### Crystals that contain nitrogen compared by minimum direct gaps

For 12 crystals that contain nitrogen, we calculated the minimum direct gaps with PBE+D3, using GPAW 26.7.0. The results are collected in the table that follows. The crystal structures used here had been relaxed beforehand with a different method, PBE. Only the mean atomic mass does not come from the calculations, since it is determined by the formula. Calculations of this kind do not show whether all of these crystals can actually be made, and some of them exist only on paper.

```
crystal	minimum direct gap (eV)	mean atomic mass (u)
AlB3N4 (P3m1)	4.947	14.4
Si3N4 (I-43d)	4.216	20.0
Si3N4 (Fd-3m)	3.361	20.0
Al5GaN6 (P31m)	3.647	24.1
Al2GaN3 (Cm)	3.217	27.6
Ge2N2O (Cmc2_1)	2.721	37.9
Al2InP2N (I-4m2)	0.268	40.8
AlGaIn2N4 (P3m1)	0.547	47.8
Ga2InN3 (P6_3mc)	0.483	49.4
AlIn3N4 (Pm)	0.293	53.4
Cs2Zn3SN2 (P6/mmm)	0.281	65.3
Cs2Zn3TeN2 (P6/mmm)	0.420	77.2
```

The minimum direct gap ranges from 0.268 eV for Al2InP2N up to 4.947 eV for AlB3N4. The mean atomic mass and the minimum direct gap are broadly linked in an inverse way, in that crystals with a higher mean atomic mass mostly show a smaller minimum direct gap. One exception is Cs2Zn3TeN2. Its mean atomic mass of 77.2 u is higher than the 40.8 u of Al2InP2N, but its minimum direct gap, at 0.420 eV, is larger than that of Al2InP2N, at 0.268 eV. If we separate the 4 crystals that contain indium from the rest, the mean minimum direct gap comes to 0.398 eV for that group and 2.851 eV for the others.